Minimum optical phonon frequency, lattice parameter a and maximum zone-centre phonon frequency without LO shift across a set of crystals with the Heusler structure that contain ruthenium

Using VASP with PBEsol, the minimum optical phonon frequency, lattice parameter a and maximum zone-centre phonon frequency without LO shift were calculated for 9 crystals with the Heusler structure that contain ruthenium. The table below shows what came out. The mean atomic mass is given for reference. It follows from the formula and is not something the calculations produce.

```
crystal,min. optical phonon at Γ (cm⁻¹),a (Å),"max. phonon at Γ, no LO shift (cm⁻¹)",mean atomic mass (u)
Co2RuSi,164,5.6949,273,61.76
AlGaRu2,174,5.9656,324,74.71
NbPtRu2,116,6.1974,149,122.53
AgPd2Ru,138,6.2277,193,105.44
RuWMo2,-56,6.2215,180,119.20
LiZn2Ru,182,5.9361,412,59.69
TaRuGe2,32,6.2154,190,106.82
TiTaRu2,167,6.1894,219,107.74
TaNbRu2,96,6.2774,150,119.00
```

Among these crystals, the lattice parameter a is largest for TaNbRu2, where it reaches 6.2774 Å. It is smallest for Co2RuSi, at 5.6949 Å. There is a tendency in the table: where the lattice parameter a is larger, the maximum zone-centre phonon frequency without LO shift is usually lower. It is a tendency, not a strict law, so some crystals may not follow it. One exception is given by AgPd2Ru and NbPtRu2, with values of lattice parameter a of 6.2277 Å and 6.1974 Å and values of maximum zone-centre phonon frequency without LO shift of 193 cm⁻¹ and 149 cm⁻¹. Here the crystal with the larger lattice parameter a, AgPd2Ru, has the higher maximum zone-centre phonon frequency without LO shift. The 3 crystals that contain tantalum have a mean lattice parameter a of 6.2274 Å, while the rest have a mean of 6.0405 Å. When you read the table, look out for negative numbers. They stand for imaginary frequencies, and an imaginary frequency means the structure is not stable as it is.